**Crystals that contain silver: volume per atom, minimum direct gap, maximum zone-centre phonon frequency without LO shift and formation energy**

We calculated the volume per atom, minimum direct gap, maximum zone-centre phonon frequency without LO shift and formation energy of 13 crystals that contain silver with PBEsol. The calculations used the unnamed code. The table gives the results.

```
crystal       structure  volume per atom (Å³)  minimum direct gap (eV)  max. phonon at Γ, no LO shift (cm⁻¹)  formation energy (eV/atom)
Y2ScAg3O6          C2/m                15.237                     2.49                                 618.7                       -2.30
Rb2Ag2SiGeO6         C2                16.409                     1.54                                 992.8                       -1.55
Ag2PbO2        I4_1/amd                16.497                     1.16                                 520.1                       -0.38
BaAg2O2        I4_1/amd                18.004                     1.88                                 526.4                       -1.16
ZnCuAgGeS4          I-4                19.496                     0.31                                 361.6                       -0.43
Ag3PS4            I-42m                20.818                     1.17                                 477.5                       -0.19
NaCdAgSiS4          I-4                22.588                     1.76                                 512.9                       -0.68
CsAg3S2            C2/m                23.130                     0.39                                 279.1                       -0.42
Ag2SiSe3         Cmc2_1                23.912                     0.67                                 437.9                       -0.22
MgAg2GeSe4          I-4                25.212                     0.41                                 274.4                       -0.42
ScAgSe2           I-42d                26.602                     1.90                                 280.2                       -0.93
Zn2GaAgTe4        I-42m                28.842                     0.73                                 205.1                       -0.31
Mg2AlAgTe4        I-42m                31.588                     1.66                                 303.6                       -0.55
```

The maximum zone-centre phonon frequency without LO shift is highest for Rb2Ag2SiGeO6, at 992.8 cm⁻¹, and lowest for Zn2GaAgTe4, at 205.1 cm⁻¹. Crystals with a higher maximum zone-centre phonon frequency without LO shift tend to have a smaller volume per atom. Compare Mg2AlAgTe4 with MgAg2GeSe4. The maximum zone-centre phonon frequency without LO shift of Mg2AlAgTe4 is higher, at 303.6 cm⁻¹ against 274.4 cm⁻¹. But its volume per atom is larger, at 31.588 Å³ against 25.212 Å³.